## The volume per atom and band gap of crystals of space group Fm-3m

The table lists the volume per atom and band gap of 11 crystals of space group Fm-3m. All values were calculated with LDA in SIESTA.

| crystal | volume per atom (Å³) | band gap (eV) |
|---|---|---|
| WSeO6 | 12.409 | 0.00 |
| Nb3Mo | 16.602 | 0.00 |
| Nb3Ru | 16.020 | 0.00 |
| Ba2MgWSe6 | 25.236 | 0.00 |
| Ba2ZrMoO6 | 13.447 | 0.00 |
| V3W | 13.348 | 0.00 |
| Nb3W | 16.672 | 0.00 |
| Ta3W | 16.641 | 0.00 |
| Cs2CdHgCl6 | 27.785 | 0.57 |
| Rb2NbVO6 | 11.893 | 0.57 |
| Ba2ZrTiO6 | 13.242 | 2.32 |

- The largest volume per atom in the table is that of Cs2CdHgCl6. The smallest is that of Rb2NbVO6.
- In this table, knowing the volume per atom of a crystal tells us little about its band gap.
- Split the table into two groups. The 4 crystals that contain oxygen average 12.748 Å³ in volume per atom. The rest average 18.901 Å³.